**Calculated values of mean nearest-neighbour distance and net spin moment per atom for crystals of three elements**

We calculated the mean nearest-neighbour distance and net spin moment per atom of 9 crystals of three elements with LDA as implemented in CP2K 2026.2, and the values are collected in the table. The mean atomic mass in the table was obtained from the chemical formula and was not a result of the calculations.

```
crystal          structure  mean atomic mass (u)  mean nearest-neighbour distance (Å)  net moment per atom (μB)
MnGaCo2            Heusler                    61                                2.418                     1.028
MnBi2Te4              R-3m                   140                                2.955                     0.714
KCoF3     cubic perovskite                    31                                2.143                     0.600
CrPSe4                C2/m                    66                                2.266                     0.490
VAlCo2             Heusler                    49                                2.434                     0.480
TiCrO3                 R3c                    30                                1.943                     0.400
CuSnO3                 R-3                    46                                2.022                     0.200
Cr3TlB4               Pmmm                    50                                1.993                     0.071
MnSbTe3               C2/m                   112                                2.705                     0.000
```

The mean nearest-neighbour distance tended to be larger where the mean atomic mass was higher, with some exceptions. For CrPSe4 and VAlCo2, the relation was reversed: CrPSe4 had the higher mean atomic mass (66 u, compared with 49 u), yet its mean nearest-neighbour distance (2.266 Å) was smaller than that of VAlCo2 (2.434 Å). With 2.955 Å, MnBi2Te4 showed the largest mean nearest-neighbour distance of all entries. At the other end, the mean nearest-neighbour distance of TiCrO3 was 1.943 Å.